**Results for films with (001) faces that contain germanium: electron affinity, ionisation energy and band gap**

Using the unnamed code with r2SCAN, I obtained the electron affinity, ionisation energy and band gap of 15 films with (001) faces that contain germanium, listed in the table below.

| crystal | crystal structure | film | electron affinity (eV) | ionisation energy (eV) | band gap (eV) |
|---|---|---|---|---|---|
| SrGeF6(001) | Fm-3m | 12.6 Å | 2.4 | 9.22 | 6.84 |
| GeO2(001) | P4_12_12 | 18.0 Å | 5.6 | 8.33 | 2.78 |
| Si3Ge2(001) | C2/m | 10.7 Å, H-capped | 3.5 | 5.01 | 1.48 |
| Ge2SnO6(001) | C2/c | 10.6 Å | 5.7 | 7.51 | 1.83 |
| Ti2GeSnO8(001) | Immm | 9.8 Å | 5.6 | 7.44 | 1.81 |
| ThGeO4(001) | I4_1/a | 14.3 Å | 2.5 | 7.04 | 4.53 |
| SrCoGe2O6(001) | C2/c | 5.3 Å | 3.6 | 5.13 | 1.50 |
| Ge(001) | diamond | 5.8 Å, H-capped | 3.0 | 5.27 | 2.30 |
| ZnGeO3(001) | Pnma | 7.5 Å | 5.3 | 7.31 | 2.01 |
| SiGeO4(001) | P2_1/c | 9.4 Å | 3.9 | 7.45 | 3.51 |
| SiGe(001) | C2/c | 9.6 Å, H-capped | 3.8 | 4.48 | 0.68 |
| GeSnO4(001) | P2_1/c | 7.7 Å | 5.8 | 7.53 | 1.71 |
| HfGeO4(001) | I4_1/a | 5.3 Å | 3.6 | 7.71 | 4.11 |
| GeN2(001) | Pa-3 | 9.4 Å | 3.7 | 5.18 | 1.52 |
| Al2Ga2GeO8(001) | C2/m | 7.6 Å | 5.0 | 6.98 | 2.00 |

Of the crystals in the table, SrGeF6(001) has the largest band gap (6.84 eV) and SiGe(001) the smallest (0.68 eV). There is a general tendency for the ionisation energy to be higher when the band gap is larger. For ThGeO4(001) and GeSnO4(001), the trend is reversed: ThGeO4(001) has the larger band gap of the two (4.53 eV and 1.71 eV), but the ionisation energy of ThGeO4(001) (7.04 eV) is lower than that of GeSnO4(001) (7.53 eV).